Calculated longitudinal speed of sound, bulk modulus, entropy at 298 K and transverse speed of sound of crystals of space group Fm-3m that contain vanadium

Using VASP 6.6.1 and PBEsol, we calculated the longitudinal speed of sound, bulk modulus, entropy at 298 K and transverse speed of sound of 7 crystals of space group Fm-3m that contain vanadium, and the table that follows lists them for each crystal.

| crystal | longitudinal speed of sound (km/s) | bulk modulus (GPa) | entropy at 298 K (J/(K·mol of atoms)) | transverse speed of sound (km/s) |
|---|---|---|---|---|
| VCr3 | 7.401 | 262.9 | 21.71 | 3.8 |
| VMo3 | 6.569 | 263.4 | 26.52 | 3.4 |
| VW3 | 5.298 | 296.3 | 29.73 | 2.8 |
| NbV3 | 5.620 | 189.3 | 31.73 | 2.0 |
| TaV3 | 5.053 | 197.1 | 32.98 | 2.0 |
| NbVIr6 | 5.892 | 351.1 | 33.00 | 3.5 |
| Ta3V | 4.323 | 203.3 | 38.63 | 2.0 |

Crystals with a higher transverse speed of sound tend to have a higher bulk modulus as well. You can see an exception in VCr3 and VW3: VCr3 has the higher transverse speed of sound of the two, 3.8 km/s compared with 2.8 km/s, and still its bulk modulus (262.9 GPa) is lower than that of VW3 (296.3 GPa). As for the bulk modulus, the two ends of the range are marked by NbVIr6 with 351.1 GPa and by NbV3 with 189.3 GPa.